Computed minimum optical phonon frequency and maximum zone-centre phonon frequency without LO shift, crystals that contain zinc

The table below lists the minimum optical phonon frequency and maximum zone-centre phonon frequency without LO shift of 9 crystals that contain zinc, which we calculate with PET-OMAD-S in UPET 0.3.1.

```
crystal,structure,min. optical phonon at Γ (cm⁻¹),"max. phonon at Γ, no LO shift (cm⁻¹)"
Zn3Al2Ge3N8,Cmm2,110.53,845.3
ZnWSe4,P2/c,38.42,265.2
Zn4SnTe4Se,Cm,-51.80,213.3
Zn2PbSbP,P4mm,25.05,223.4
ZnAl4Ag2Pd,Amm2,27.84,342.9
Zn2Cd2Te3S,Cm,31.34,263.6
ZnAg2SnS4,I-4,34.45,332.3
ZnPbSeS,Pmm2,-97.69,320.5
ZnPb2H6,I4/mmm,-262.67,1267.7
```

The minimum optical phonon frequency ranges from -262.67 cm⁻¹ for ZnPb2H6 to 110.53 cm⁻¹ for Zn3Al2Ge3N8. Sorting by maximum zone-centre phonon frequency without LO shift does not bring the minimum optical phonon frequency values into any clear order. A mean minimum optical phonon frequency of -111.77 cm⁻¹ holds for the 3 crystals that contain lead, against 31.80 cm⁻¹ for the remaining ones. A negative value in this table stands for an imaginary phonon frequency, which means the structure is not stable in this form.